**Net spin moment per atom and density of states near the Fermi level of crystals of two elements**

Calculated with PBE in GPAW: net spin moment per atom and density of states near the Fermi level for 15 crystals of two elements.

| crystal | structure | net moment per atom (μB) | DOS within 0.2 eV of the Fermi level (states/eV per atom) |
|---|---|---|---|
| MoO2 | P4_2/mnm | 0.67 | 0.30 |
| MnGa | P4/mmm | 1.24 | 0.47 |
| FeCu3 | Fm-3m | 0.73 | 0.58 |
| CrSi2 | fluorite | 0.88 | 0.66 |
| CoCu2 | CdI2 type | 0.51 | 0.76 |
| FeB | Cmcm | 0.70 | 0.76 |
| Fe3Ni2 | Immm | 1.80 | 0.85 |
| Fe3Sb | Cu3Au type | 1.88 | 0.86 |
| AlCo | Pmmn | 0.07 | 0.87 |
| Co3Ge2 | P-6m2 | 0.43 | 0.91 |
| CrRh3 | Cu3Au type | 0.31 | 1.00 |
| Fe7Ni | Cmmm | 2.06 | 1.00 |
| FeCo5 | P-3m1 | 1.80 | 1.09 |
| ScV | CsCl type | 1.68 | 1.18 |
| NiPt | P3m1 | 0.52 | 1.53 |

Here density of states near the Fermi level says little about net spin moment per atom. For Fe3Sb and AlCo, density of states near the Fermi level nearly matches (0.86 states/eV per atom vs 0.87 states/eV per atom), but net spin moment per atom does not (1.88 μB vs 0.07 μB).